For 10 crystals of space group R-3, we calculated the effective electron mass, density and mean nearest-neighbour distance with PBE in the unnamed plane-wave code, and the results are listed in the table. Unlike the other columns, the mean atomic mass needs no calculation, since the formula alone fixes it.

| crystal | electron mass (mₑ) | mean atomic mass (u) | density (g/cm³) | mean nearest-neighbour distance (Å) |
|---|---|---|---|---|
| MgSnB2O6 | 0.67 | 26.06 | 4.35 | 1.5321 |
| CaSnB2O6 | 0.71 | 27.64 | 4.03 | 1.5573 |
| Na2MgC2O6 | 1.17 | 17.30 | 2.64 | 1.5612 |
| ScGa3O6 | 0.29 | 35.01 | 5.52 | 1.9688 |
| Cd4SiGeSn2O12 | 0.16 | 48.99 | 7.14 | 1.9706 |
| Na2TaAsO6 | 0.44 | 39.78 | 6.04 | 1.9744 |
| TaAg2AsO6 | 0.49 | 56.76 | 8.33 | 1.9949 |
| Sc3InO6 | 0.55 | 34.57 | 4.69 | 2.0819 |
| CdSnO3 | 0.16 | 55.82 | 6.85 | 2.1146 |
| LiBiO3 | 0.37 | 52.78 | 6.70 | 2.1156 |

The largest mean nearest-neighbour distance in the table belongs to LiBiO3, at 2.1156 Å, and the smallest to MgSnB2O6, at 1.5321 Å. You will see that mean atomic mass and mean nearest-neighbour distance tend to rise together: where the mean atomic mass is higher, the mean nearest-neighbour distance is mostly larger as well.

Cd4SiGeSn2O12 and Sc3InO6 run against this: Cd4SiGeSn2O12 has the higher mean atomic mass (48.99 u against 34.57 u), yet its mean nearest-neighbour distance is smaller (1.9706 Å against 2.0819 Å). Look also at TaAg2AsO6 and LiBiO3. The mean atomic mass is higher for TaAg2AsO6, with 56.76 u against 52.78 u for LiBiO3. The mean nearest-neighbour distance of TaAg2AsO6, however, is smaller: 1.9949 Å for TaAg2AsO6 against 2.1156 Å for LiBiO3.

Keep in mind that PBE tends to give slightly larger volumes than measured, which makes the densities slightly too low. Not every crystal in this list is necessarily one that can be made. Calculations like these do not decide that, and some of the crystals exist only on paper.